## Results for crystals that contain fluorine: effective electron mass and band gap

The following 8 crystals that contain fluorine are shown with effective electron mass and band gap. The calculations used LDA and were run in VASP 6.6.1. The structures were not relaxed with the method used here. They were relaxed with PBE+D3(BJ) first. The mean atomic mass is not a calculated result. It follows from the formula.

<table>
<tr><th>crystal</th><th>mean atomic mass (u)</th><th>electron mass (mₑ)</th><th>band gap (eV)</th></tr>
<tr><td>SbI3Cl3F5 (P1)</td><td>59</td><td>1.99</td><td>1.28</td></tr>
<tr><td>SbI3F8 (P-1)</td><td>55</td><td>1.93</td><td>1.36</td></tr>
<tr><td>SbI3Cl7F (P1)</td><td>64</td><td>1.82</td><td>1.06</td></tr>
<tr><td>SrCa2SnF8 (P4mm)</td><td>37</td><td>1.28</td><td>3.63</td></tr>
<tr><td>GeF2 (Pnma)</td><td>37</td><td>1.01</td><td>3.99</td></tr>
<tr><td>CaGeF4 (P4/nmm)</td><td>31</td><td>0.78</td><td>4.08</td></tr>
<tr><td>Ca2CdSnF8 (P4mm)</td><td>39</td><td>0.78</td><td>2.08</td></tr>
<tr><td>CuHClF (R3m)</td><td>30</td><td>0.34</td><td>1.00</td></tr>
</table>

Crystals with a higher mean atomic mass mostly have a larger effective electron mass too. Not every pair fits. For Ca2CdSnF8 the mean atomic mass is 39 u, for SrCa2SnF8 it is 37 u, so Ca2CdSnF8 has the higher mean atomic mass. Its effective electron mass, 0.78 mₑ, is still smaller than that of SrCa2SnF8, 1.28 mₑ. Of these crystals, SbI3Cl3F5 has the largest effective electron mass, at 1.99 mₑ. CuHClF has the smallest effective electron mass, at 0.34 mₑ. The table can be split by whether the crystals contain antimony. The 3 that do have a mean effective electron mass of 1.91 mₑ. The others have a mean of 0.84 mₑ.